**Summary of volume per atom and density across crystals that contain silicon**

I've put the volume per atom and density of 10 crystals that contain silicon into the table below. The figures come from r2SCAN+SOC calculations run in VASP. Unlike the other values, the mean atomic mass does not depend on the calculations, only on the formula.

| crystal | structure | volume per atom (Å³) | mean atomic mass (u) | density (g/cm³) |
|---|---|---|---|---|
| Si5Sn4C | Cm | 22.684 | 62.7 | 4.59 |
| SiC | zinc blende | 10.326 | 20.0 | 3.22 |
| SiPbC2 | P-4m2 | 13.948 | 64.8 | 7.72 |
| SiGeSn2 | P-4m2 | 28.037 | 84.5 | 5.01 |
| RuSi | CsCl type | 12.411 | 64.6 | 8.64 |
| GeSiC2 | P-4m2 | 11.171 | 31.2 | 4.64 |
| SiGe | zinc blende | 21.407 | 50.4 | 3.91 |
| SiSnC2 | P-4m2 | 12.986 | 42.7 | 5.46 |
| Si5GeSn4 | Cm | 25.741 | 68.8 | 4.44 |
| Si10GeSn8C | P1 | 24.187 | 65.8 | 4.51 |

The table suggests that the mean atomic mass tends to be higher in crystals whose volume per atom is larger, at least as a rule. There are exceptions, such as Si5Sn4C compared with SiPbC2. The volume per atom is larger for Si5Sn4C, at 22.684 Å³ rather than 13.948 Å³, and yet the mean atomic mass is lower, at 62.7 u rather than 64.8 u. The volume per atom ranges from 10.326 Å³ for SiC up to 28.037 Å³ for SiGeSn2.